### Table of density, formation energy, lattice parameter a and density of states near the Fermi level for crystals of space group P3m1

This table covers 7 crystals of space group P3m1. It gives their density, formation energy, lattice parameter a and density of states near the Fermi level, calculated with vdW-DF-cx. The program was VASP.

\begin{tabular}{lrrrr}
\hline
crystal & density (g/cm³) & formation energy (eV/atom) & a (Å) & DOS within 0.2 eV of the Fermi level (states/eV per atom) \\
\hline
CoNi2W2Si4 & 8.697 & -0.048 & 3.7182 & 0.3 \\
CoNi2Mo2Si4 & 6.397 & -0.109 & 3.6886 & 0.5 \\
V2CoNi2Si4 & 5.407 & -0.217 & 3.7726 & 0.6 \\
WMoN2 & 11.023 & -0.270 & 2.9011 & 0.6 \\
AlWN2 & 8.948 & -0.746 & 2.9723 & 0.7 \\
Nb2CoNi2Si4 & 6.064 & -0.226 & 3.7289 & 0.8 \\
TaWN2 & 13.245 & -0.499 & 3.0251 & 0.8 \\
\hline
\end{tabular}

There is a negative tendency. Where the lattice parameter a is larger, the density is mostly lower. Not every pair fits. For CoNi2W2Si4 the lattice parameter a is 3.7182 Å and the density is 8.697 g/cm³. For CoNi2Mo2Si4 they are 3.6886 Å and 6.397 g/cm³. The density of CoNi2W2Si4 is higher, although its lattice parameter a is larger.